## On the distance to the site's neighbours, maximum gap near the Fermi level and change in volume per atom of boron-doped crystals

Here we turn to 10 boron-doped crystals. Their distance to the site's neighbours, maximum gap near the Fermi level and change in volume per atom, as listed in the table, come from calculations with GFN1-xTB performed in tblite 0.8.0.

```
crystal  crystal structure                                                               defect  mean distance to neighbours (Å)  max. gap near the Fermi level (eV)  change in volume (%)
SiGe                  P3m1                                            B-doped, cell of 24 atoms                            2.216                                 0.2                -3.638
GeC7                 P-43m                                            B-doped, cell of 64 atoms                            1.616                                 4.6                -2.561
SiGe5                 Imm2     B-doped, +1% biaxial strain in the (001) plane, cell of 30 atoms                            2.174                                 0.2                -2.438
Si3Ge                  R3m  B-doped, +4.5% biaxial strain in the (0001) plane, cell of 28 atoms                            2.255                                 0.2                -1.879
Ge3C5                P-43m                                            B-doped, cell of 64 atoms                            1.754                                 2.4                -1.744
C                   I4/mmm                                            B-doped, cell of 32 atoms                            1.594                                 5.5                 0.856
SiC                 P6_3mc  B-doped, −1.6% biaxial strain in the (0001) plane, cell of 32 atoms                            1.975                                 1.4                 0.888
GeC                   P3m1                                            B-doped, cell of 40 atoms                            2.049                                 2.7                 1.035
Si4SnC5                R3m                                            B-doped, cell of 40 atoms                            1.973                                 1.9                 1.095
Si5SnC6                 R3                                            B-doped, cell of 24 atoms                            2.029                                 2.4                 1.851
```

A larger maximum gap near the Fermi level generally goes along with a smaller distance to the site's neighbours in this table. A comparison of B-doped GeC with B-doped Si4SnC5 runs the other way. With 2.7 eV against 1.9 eV, the maximum gap near the Fermi level of B-doped GeC is larger, while its distance to the site's neighbours, 2.049 Å against 1.973 Å, is larger.